We calculate the density and lattice parameter a of 8 crystals with the rock-salt structure. We use MACE-MPA-0 and run the calculations in MACE. The table below shows the results. The mean atomic mass is not a calculated result. It follows from the formula alone.

| crystal | mean atomic mass (u) | density (g/cm³) | a (Å) |
|---|---|---|---|
| WP | 107.4 | 11.8 | 4.950 |
| GdBi | 183.1 | 9.3 | 6.399 |
| ScSe | 62.0 | 5.1 | 5.459 |
| CeS | 86.1 | 6.2 | 5.697 |
| CrP | 41.5 | 5.1 | 4.754 |
| MoP | 63.5 | 7.1 | 4.915 |
| BiTe | 168.3 | 8.1 | 6.504 |
| LiC | 9.5 | 1.7 | 4.210 |

At the top of the lattice parameter a scale stands BiTe, with 6.504 Å. At the bottom stands LiC, with 4.210 Å. The lattice parameter a and the mean atomic mass tend to rise together. A larger lattice parameter a usually goes with a higher mean atomic mass. WP has a lattice parameter a of 4.950 Å and a mean atomic mass of 107.4 u. ScSe has a larger lattice parameter a, 5.459 Å. Its mean atomic mass, 62.0 u, is nonetheless lower. This pair goes against the trend. Follow one element down its group: CrP 4.754 Å, MoP 4.915 Å, WP 4.950 Å. The lattice parameter a rises at each step.